We calculate the maximum shift of a host atom, outward shift of the neighbours and density of states near the Fermi level of 8 nitrogen vacancies in crystals that contain nitrogen with PBEsol, using VASP 6.6.1, and collect the results in the table below.

\begin{tabular}{lrrrrr}
\hline
crystal & crystal structure & defect & max. shift of a host atom (Å) & mean outward shift of neighbours (Å) & DOS within 0.4 eV of the Fermi level (states/eV per atom) \\
\hline
Ta2N & P-31m & N vacancy (site 1 of 2), cell of 26 atoms & 0.019 & 0.0 & 0.466 \\
Nb2N & P-31m & N vacancy (site 2 of 2), cell of 26 atoms & 0.039 & 0.0 & 0.501 \\
TaNbN2 & P-6m2 & N vacancy, cell of 35 atoms & 0.044 & 0.0 & 0.269 \\
Zr3CN2 & P-3m1 & N vacancy, cell of 23 atoms & 0.061 & 0.1 & 0.302 \\
TiMo3CN3 & P3m1 & N vacancy (site 2 of 3), cell of 31 atoms & 0.070 & 0.0 & 0.386 \\
Zr3HfN4 & C2/m & N vacancy (next to 2 Hf and 4 Zr), cell of 31 atoms & 0.072 & 0.1 & 0.323 \\
ZrHf3C2N2 & Pmm2 & N vacancy (next to 6 Hf), cell of 31 atoms & 0.092 & 0.1 & 0.226 \\
ZrTiN2 & P4/mmm & N vacancy (next to 4 Ti and 2 Zr), +1.5\% biaxial strain in the (001) plane, cell of 31 atoms & 0.177 & 0.1 & 0.411 \\
\hline
\end{tabular}

The maximum shift of a host atom is largest for the N vacancy in ZrTiN2, at 0.177 Å, and smallest for the N vacancy in Ta2N, at 0.019 Å. In general, a larger maximum shift of a host atom goes with a larger outward shift of the neighbours in this table. Compare the N vacancy in TiMo3CN3 and the N vacancy in Zr3CN2: the maximum shift of a host atom is 0.070 Å for the N vacancy in TiMo3CN3 and 0.061 Å for the N vacancy in Zr3CN2, while the outward shift of the neighbours is 0.0 Å and 0.1 Å. So the N vacancy in TiMo3CN3 has the larger maximum shift of a host atom but a smaller outward shift of the neighbours. Split the table into the 4 crystals that contain zirconium and the rest. The mean maximum shift of a host atom is 0.100 Å in the first group and 0.043 Å in the second.